**Films with (110) faces: calculated surface energy and mean nearest-neighbour distance**

Listed below are surface energy and mean nearest-neighbour distance for 13 films with (110) faces. None of the values is measured, since all come from Stillinger-Weber calculations in LAMMPS 22 Jul 2025.

```
crystal,crystal structure,film,surface energy (J/m²),mean nearest-neighbour distance (Å)
Cd2SeS(110),I-42d,8.4 Å,0.8,2.552
ZnTe(110),zinc blende,17.5 Å,0.7,2.642
HgSe(110),zinc blende,10.9 Å,0.5,2.634
HgS(110),zinc blende,8.3 Å,0.7,2.537
CdS(110),zinc blende,18.7 Å,0.9,2.526
CdTe(110),zinc blende,7.0 Å,0.6,2.817
HgTe(110),zinc blende,13.8 Å,0.4,2.797
HgZnTe2(110),I-42d,8.9 Å,0.6,2.684
ZnS(110),zinc blende,7.6 Å,1.2,2.339
GaN(110),zinc blende,8.0 Å,2.4,1.954
Zn2CdS3(110),Cmc2_1,11.7 Å,1.1,2.377
ZnSe(110),zinc blende,12.0 Å,1.0,2.455
CdSe(110),zinc blende,11.0 Å,0.8,2.620
```

GaN(110) shows the highest surface energy in the table, with 2.4 J/m². HgTe(110) lies at the other end, with 0.4 J/m². Crystals with a larger mean nearest-neighbour distance tend to have a lower surface energy. The trend does not hold for CdSe(110) relative to HgS(110). The mean nearest-neighbour distance is larger for CdSe(110) (2.620 Å) than for HgS(110) (2.537 Å). The surface energy of CdSe(110) (0.8 J/m²) is nonetheless higher than that of HgS(110) (0.7 J/m²).